Calculations with PBE+D3(BJ) in VASP 6.6.1 give the maximum shift of a host atom and outward shift of the neighbours of 7 selenium vacancies. The table collects the results.

```
crystal,crystal structure,defect,max. shift of a host atom (Å),mean outward shift of neighbours (Å)
HfSeS,Pm,"Se vacancy (site 4 of 4), cell of 23 atoms",0.051,0.039
WMoSe3S,P3m1,"Se vacancy (site 2 of 3), cell of 23 atoms",0.097,-0.077
Sb2Te2Se,R-3m,"Se vacancy, cell of 34 atoms",0.117,-0.116
Bi4Se3,R-3m,"Se vacancy (6-fold site), cell of 27 atoms",0.144,-0.112
TaWMo2Se8,Pmm2,"Se vacancy (next to 2 Mo and 1 Ta), cell of 23 atoms",0.150,-0.103
Se,P3_121,"Se vacancy, cell of 26 atoms",0.154,-0.118
Sb2TeSe,P3m1,"Se vacancy (site 3 of 3), cell of 35 atoms",0.353,-0.159
```

At the top of the range lies the Se vacancy in Sb2TeSe, with a maximum shift of a host atom of 0.353 Å. At the bottom lies the Se vacancy in HfSeS, with 0.051 Å. Crystals with a larger maximum shift of a host atom tend to have a smaller outward shift of the neighbours. The rule is not strict. Not every pair follows this. The Se vacancy in TaWMo2Se8 has a maximum shift of a host atom of 0.150 Å, and the Se vacancy in Sb2Te2Se one of 0.117 Å. The outward shift of the neighbours of the Se vacancy in TaWMo2Se8 is larger, however, at −0.103 Å compared with −0.116 Å.